**Distance to the site's neighbours and change in volume per atom calculated for point defects in crystals that contain arsenic**

For 12 point defects in crystals that contain arsenic, we calculated the distance to the site's neighbours and change in volume per atom with PBE, using the unnamed code. The results are collected in the table below.

```
crystal    crystal structure                                                                defect  mean distance to neighbours (Å)  change in volume (%)
InAs                    Imm2  Zn-doped, +2.25% biaxial strain in the (110) plane, cell of 32 atoms                            2.542                −1.111
AlGa2As2N                 Pm                                            Zn-doped, cell of 24 atoms                            2.377                −0.728
AlIn2As3                P3m1                                            Si-doped, cell of 48 atoms                            2.583                −0.492
AlGaBAs3                P3m1                                            Zn-doped, cell of 54 atoms                            2.407                −0.358
GaAs                wurtzite   S-doped, −1.2% biaxial strain in the (0001) plane, cell of 72 atoms                            2.492                −0.213
LaOs4As12               Im-3                                            Ge-doped, cell of 34 atoms                            2.574                 0.185
In4AsP3                P-43m                                            Ge-doped, cell of 32 atoms                            2.628                 0.808
Ga3InAs4                Amm2                                            Sn-doped, cell of 32 atoms                            2.646                 0.939
GaInAsP                  R3m                                             S-doped, cell of 28 atoms                            2.605                 1.246
Ga3As2P                 P3m1                    12.5% Bi, +0.5% biaxial strain in the (0001) plane                            2.647                 1.405
Rb3As               P6_3/mmc                                            Si-doped, cell of 24 atoms                            3.873                 1.714
SrPd2As2              P4/mmm                                                              12.5% In                            2.774                 3.897
```

In general, the distance to the site's neighbours is larger where the change in volume per atom is larger, with some exceptions. Compared with Zn-doped InAs, Zn-doped AlGaBAs3 has a larger change in volume per atom (−0.358 % versus −1.111 %) but a distance to the site's neighbours that is smaller (2.407 Å versus 2.542 Å), contrary to the general tendency. Averaged over the 3 crystals that contain aluminium, the change in volume per atom is −0.526 %. For the remaining crystals, the average is 0.986 %.